## Computed values for crystals of two elements: mean nearest-neighbour distances

Listed here are 9 crystals of two elements together with their mean nearest-neighbour distances, as calculated in VASP at the TM level. The mean atomic mass is not a calculated result. It follows directly from the formula.

| crystal | mean nearest-neighbour distance (Å) | mean atomic mass (u) |
|---|---|---|
| Li3As (Fm-3m) | 2.610 | 23.94 |
| CaF2 (fluorite) | 2.358 | 26.02 |
| MgS (wurtzite) | 2.438 | 28.18 |
| AlP (P4_2/mnm) | 2.345 | 28.98 |
| Li3Sb (I4/mmm) | 2.777 | 35.65 |
| TiAl (Pmma) | 2.788 | 37.42 |
| SnO2 (rutile) | 2.068 | 50.24 |
| MgTe (wurtzite) | 2.781 | 75.95 |
| Ag2Se (Pn-3m) | 2.427 | 98.24 |

Start with the extremes. TiAl has the largest mean nearest-neighbour distance in the table, at 2.788 Å. SnO2 has the smallest, at 2.068 Å. Look at the mean atomic mass and mean nearest-neighbour distance columns side by side. No clear trend appears in this set.